Table of density of states near the Fermi level, work function and surface energy: films that contain tungsten

The table collects calculated density of states near the Fermi level, work function and surface energy for 9 films that contain tungsten. The method was PBEsol, and the program GPAW.

```
crystal        crystal structure    film  DOS within 0.2 eV of the Fermi level (states/eV per atom)  work function (eV)  surface energy (J/m²)
Nb2WMo2(0001)               R-3m   9.2 Å                                                       0.90               3.992                  3.512
V2W3(110)                   C2/m  12.3 Å                                                       0.82               4.505                  3.569
TaAgW3(010)                   Cm   9.1 Å                                                       0.81               4.847                  2.707
HfWCN(11-20)                P3m1   4.5 Å                                                       0.80               4.048                  3.131
W2Mo(10-10)            CdI2 type  15.4 Å                                                       0.60               4.407                  3.689
Cu5W(10-10)               P6_322   3.9 Å                                                       0.54               4.211                  2.074
WGe2(100)                 I4/mmm  11.6 Å                                                       0.51               4.835                  2.208
RuWO4(010)                  Cmmm  13.7 Å                                                       0.47               5.369                  1.185
Ga5W2(100)                P4/mbm   4.5 Å                                                       0.41               4.392                  1.571
```

Looking down the column for surface energy, we find the highest value for W2Mo(10-10) (3.689 J/m²) and the lowest for RuWO4(010) (1.185 J/m²). There is a tendency for density of states near the Fermi level and surface energy to go together: a higher density of states near the Fermi level generally comes with a higher surface energy. Compare Nb2WMo2(0001) with W2Mo(10-10). The density of states near the Fermi level of Nb2WMo2(0001) is 0.90 states/eV per atom, that of W2Mo(10-10) 0.60 states/eV per atom, and yet the surface energy of Nb2WMo2(0001) (3.512 J/m²) is lower than that of W2Mo(10-10) (3.689 J/m²).